# Results for change in volume per atom and distance to the site's neighbours of aluminium-doped crystals

The following table gives the calculated change in volume per atom and distance to the site's neighbours of 20 aluminium-doped crystals. The calculations were carried out with PBE in VASP 6.6.1.

```
crystal,crystal structure,defect,change in volume (%),mean distance to neighbours (Å)
KMgAs,P4/nmm,"Al-doped, cell of 24 atoms",0.57,2.6600
InTe,I4/mcm,"Al-doped, cell of 32 atoms",-0.62,2.6817
GaInAs2,P3m1,"Al-doped, −1.5% biaxial strain in the (0001) plane, cell of 36 atoms",-0.03,2.5070
WGe2,I4/mmm,"Al-doped, cell of 27 atoms",-0.26,2.7407
Zn5In,R32,"Al-doped, cell of 24 atoms",0.47,2.8466
CdS,wurtzite,"Al-doped, −0.8% biaxial strain in the (0001) plane, cell of 36 atoms",-0.11,2.3129
Hf2SiSnO8,Pmmm,"Al-doped, cell of 36 atoms",-2.21,2.0188
Mg5Hg3,P6_3/mcm,"Al-doped, cell of 32 atoms",-0.43,3.0461
Si2Ge3SnN8,Pm,"Al-doped, cell of 28 atoms",0.50,1.8399
Si5GeN8,Pm,"Al-doped, cell of 28 atoms",1.71,1.8374
CoGe,P2_13,"Al-doped, cell of 32 atoms",-0.36,2.6566
MgZn5O6,P31m,"Al-doped, cell of 36 atoms",-0.14,1.8153
Mg2ZnCdO4,R3m,"Al-doped, cell of 32 atoms",-0.18,1.9993
La2PbS4,I-42d,"Al-doped, cell of 28 atoms",5.03,2.9795
Ti5SiN8,I-4,"Al-doped, cell of 28 atoms",-0.79,1.8833
CaCdO2,P4/mmm,"Al-doped, +3.6% biaxial strain in the (001) plane, cell of 32 atoms",-1.16,2.0485
CoSi2,I4/mmm,"Al-doped, −1.2% biaxial strain in the (001) plane, cell of 24 atoms",0.86,2.3729
ZnSiN2,R3m,"Al-doped, −1.6% biaxial strain in the (0001) plane, cell of 28 atoms",0.29,1.7968
CaZn2Sb2,P-3m1,"Al-doped, cell of 30 atoms",0.42,2.7273
IrO2,P4_2/mnm,"Al-doped, cell of 24 atoms",-1.91,1.9332
```

When the entries are compared, no systematic connection is found between the distance to the site's neighbours and the change in volume per atom. Of all entries, the distance to the site's neighbours of Al-doped Mg5Hg3 is the largest, with 3.0461 Å. The distance to the site's neighbours of Al-doped ZnSiN2 is the smallest, with 1.7968 Å. When the 4 crystals that contain nitrogen are taken separately, their distances to the site's neighbours average 1.8394 Å. The other crystals average 2.4592 Å.